## Mean nearest-neighbour distance and Young's modulus for a set of crystals that contain yttrium

Listed below are 10 crystals that contain yttrium together with their mean nearest-neighbour distance and Young's modulus, as calculated in the unnamed plane-wave code at the PBEsol level.

\begin{tabular}{lrrr}
\hline
crystal & structure & mean nearest-neighbour distance (Å) & Young's modulus (GPa) \\
\hline
Y2C & R-3m & 2.4530 & 71 \\
Y2O3 & Pbcn & 2.2227 & 182 \\
YSc4N5 & R-3m & 2.2642 & 365 \\
RbY2CuS4 & Cmcm & 2.5663 & 86 \\
Y2S3 & Pbcn & 2.6851 & 68 \\
YBiO4 & C2/c & 2.0994 & 155 \\
Y3ScO & Pm-3m & 2.5992 & 80 \\
YCdBrO2 & P2\_1/m & 2.2863 & 47 \\
YMgAg & P-62m & 2.8958 & 46 \\
Y4TaN5 & I4 & 2.2225 & 316 \\
\hline
\end{tabular}

The mean nearest-neighbour distance ranges from 2.0994 Å for YBiO4 up to 2.8958 Å for YMgAg. There is a tendency, rather than a strict rule, for a higher Young's modulus to accompany a smaller mean nearest-neighbour distance. The trend does not hold for YSc4N5 and YBiO4. Although the Young's modulus of YSc4N5 is higher (365 GPa against 155 GPa), its mean nearest-neighbour distance of 2.2642 Å is larger than the 2.0994 Å of YBiO4.